Each row of the table is one of 6 crystals of space group P-3m1 that contain selenium. The columns hold effective electron mass, formation energy and lattice parameter a, and these were computed in CP2K with LDA.

| crystal | electron mass (mₑ) | formation energy (eV/atom) | a (Å) |
|---|---|---|---|
| Sc2Se3 | 0.50 | −1.728 | 3.78 |
| Mg3Se2S | 0.29 | −1.311 | 3.79 |
| Sc2Ge2Se5 | 0.23 | −1.034 | 3.84 |
| Al2Cd2Se5 | 0.12 | −0.647 | 3.91 |
| In2SeS | 0.08 | −0.558 | 3.90 |
| GaInSe2 | 0.07 | −0.504 | 3.84 |

The formation energy and the effective electron mass give exactly opposite orders. Sorting by one reverses the sequence obtained by sorting by the other.